Point defects in crystals that contain indium: calculated substitution energy and change in volume per atom

Each of the 10 point defects in crystals that contain indium in the table was calculated with PET-OMat-S+D3(BJ) in UPET 0.3.1, and the columns give the resulting substitution energy and change in volume per atom.

```
crystal,crystal structure,defect,substitution energy (eV),change in volume (%)
Al2In3As5,Cm,"Te-doped, cell of 30 atoms",0.14,1.8
Al5In2As4P3,R3m,"Te-doped, cell of 42 atoms",0.72,1.7
AlGaIn2Sb4,Pmm2,"Ge-doped, cell of 32 atoms",0.75,0.6
Al2In2Sb3As,Pm,"Ge-doped, cell of 32 atoms",0.87,0.1
In3AgP2Te2,P-4m2,"Ge-doped, cell of 32 atoms",0.97,-0.8
GaIn2N3,P3m1,"Sn-doped, cell of 36 atoms",0.99,1.6
In2TeSe,P6_3mc,"Si-doped, cell of 32 atoms",1.34,-0.9
InAlN2,Pmc2_1,"Cd-doped, +0.8% biaxial strain in the (001) plane, cell of 32 atoms",1.69,0.2
MgGaInO4,R3m,"Cd-doped, cell of 28 atoms",2.75,0.8
Al2GaIn3N6,Cm,"As-doped, cell of 48 atoms",3.51,3.0
```

The change in volume per atom does not follow the substitution energy in any clear way here. A mean substitution energy of 0.58 eV holds for the 3 crystals that contain arsenic, and a mean of 1.71 eV for all others.

Neutral defects are assumed throughout, and atoms are exchanged with the pure elements in computing their energies.